For 9 point defects in crystals that contain barium, this entry gives density of states near the Fermi level and outward shift of the neighbours as obtained from r2SCAN calculations in VASP.

```
crystal    crystal structure                                               defect  DOS within 0.4 eV of the Fermi level (states/eV per atom)  mean outward shift of neighbours (Å)
Ba3N                P6_3/mcm                          N vacancy, cell of 23 atoms                                                      0.964                                  0.24
Ba2LiOsO6              Fm-3m                  Li-on-Os antisite, cell of 40 atoms                                                      0.449                                  0.17
BaCoO3              P6_3/mmc                         Co vacancy, cell of 29 atoms                                                      0.382                                  0.16
Ba2TiNbO6             P4/mmm  O vacancy (next to 1 Nb and 1 Ti), cell of 29 atoms                                                      0.302                                  0.04
Ba2CuHgO4             P4/mmm                  Hg-on-Ba antisite, cell of 32 atoms                                                      0.120                                  0.00
BaAl4                 I4/mmm           Al vacancy (5-fold site), cell of 44 atoms                                                      0.291                                 -0.03
BaPd2            cubic Laves                         Ba vacancy, cell of 23 atoms                                                      0.302                                 -0.07
BaAlGe                 P-6m2                         Al vacancy, cell of 23 atoms                                                      0.491                                 -0.08
BaRu2As2              I4/mmm                  Ru-on-As antisite, cell of 25 atoms                                                      0.681                                 -0.20
```

The outward shift of the neighbours gives little guide to the density of states near the Fermi level here.